This table gives the ionisation energy, electron affinity and minimum direct gap of 8 films that contain gallium. Every value was computed with PBEsol using SIESTA. Geometries come from an earlier relaxation with LDA.

```
crystal              crystal structure                    film  ionisation energy (eV)  electron affinity (eV)  minimum direct gap (eV)
GaInN2(11-20)                        –  8 Å, In at the surface                   5.271                    4.40                    0.867
Al2Ga5In3N10(11-20)                  –  8 Å, Al at the surface                   5.447                    4.28                    1.167
GaP(10-10)                    wurtzite                   9.9 Å                   5.144                    3.80                    1.457
Y2Ga5In3N10(11-20)                   –   8 Å, Y at the surface                   3.477                    2.10                    1.376
GaAuTe2(11-20)                    P3m1                   4.4 Å                   5.218                    3.74                    1.874
AlGa4As5(010)                       Cm                   8.0 Å                   5.026                    4.01                    1.292
Sc2Ga5In3N10(11-20)                  –  8 Å, Sc at the surface                   4.110                    2.54                    1.567
GaInSbAs(11-20)                   P3m1                   8.5 Å                   4.801                    3.72                    1.152
```

Al2Ga5In3N10(11-20) has the highest ionisation energy in the table, at 5.447 eV, and Y2Ga5In3N10(11-20) the lowest, at 3.477 eV. Across the table, ionisation energy mostly increases along with electron affinity, so a larger electron affinity tends to mean a higher ionisation energy. Consider AlGa4As5(010) and GaAuTe2(11-20). Although the electron affinity of AlGa4As5(010) is larger (4.01 eV against 3.74 eV), its ionisation energy is lower: 5.026 eV against 5.218 eV.